The table lists the elastic constant C13 and bulk modulus of 9 crystals of two elements, calculated with MACE-MPA-0 in MACE 0.3.16.

```
crystal           C13 (GPa)  bulk modulus (GPa)
TaAs (I4_1md)           122               199.6
Nb2Hg (P6_3/mmc)         91               161.5
V13Cu3 (P4/mmm)         135               160.5
Sc2N (I4_1/amd)          75               113.3
Al5Co (P4/mmm)           74                98.5
AlP (wurtzite)           51                91.9
SiGe7 (P3m1)             37                76.2
Si3Pb (P-4m2)            47                56.6
Ge3As4 (P31c)            24                39.4
```

Crystals with a higher bulk modulus mostly have a higher elastic constant C13 as well. TaAs goes against this tendency: its bulk modulus is higher than that of V13Cu3 (199.6 GPa against 160.5 GPa), yet its elastic constant C13 is lower (122 GPa against 135 GPa). The bulk modulus of TaAs, 199.6 GPa, is the highest value in the table, and that of Ge3As4, 39.4 GPa, is the lowest.